**Crystals of space group Imm2 that contain iodine: band gap and mean nearest-neighbour distance**

What follows is a table of 7 crystals of space group Imm2 that contain iodine. The band gap and mean nearest-neighbour distance in it were calculated at the PBEsol level with VASP. The mean atomic mass is listed for reference. It is fixed by the composition, not computed.

| crystal | band gap (eV) | mean atomic mass (u) | mean nearest-neighbour distance (Å) |
|---|---|---|---|
| TaCu3As2I2 | 0.00 | 96.90 | 2.48 |
| NbAs2PI2 | 0.00 | 87.92 | 2.54 |
| NbSbAs2I2 | 0.00 | 103.05 | 2.68 |
| CsRbPdIBr5 | 0.16 | 94.58 | 2.77 |
| CsRbSnIBr5 | 0.76 | 95.95 | 2.92 |
| Cs2SnI4Br2 | 0.21 | 116.88 | 3.04 |
| CsKAgBiI5Br | 0.67 | 120.33 | 3.12 |

Averaged over the 4 crystals that contain bromine, the band gap comes to 0.45 eV, compared with 0.00 eV for the remaining ones. Looking down the columns, crystals with a larger mean nearest-neighbour distance usually also show a larger band gap. For Cs2SnI4Br2 and CsRbSnIBr5, the mean nearest-neighbour distance is 3.04 Å and 2.92 Å, and the band gap is 0.21 eV and 0.76 eV. Here the crystal with the larger mean nearest-neighbour distance has the smaller band gap, against the tendency.

Whether every one of these crystals can be made is a separate question that these calculations do not answer. Some exist only on paper.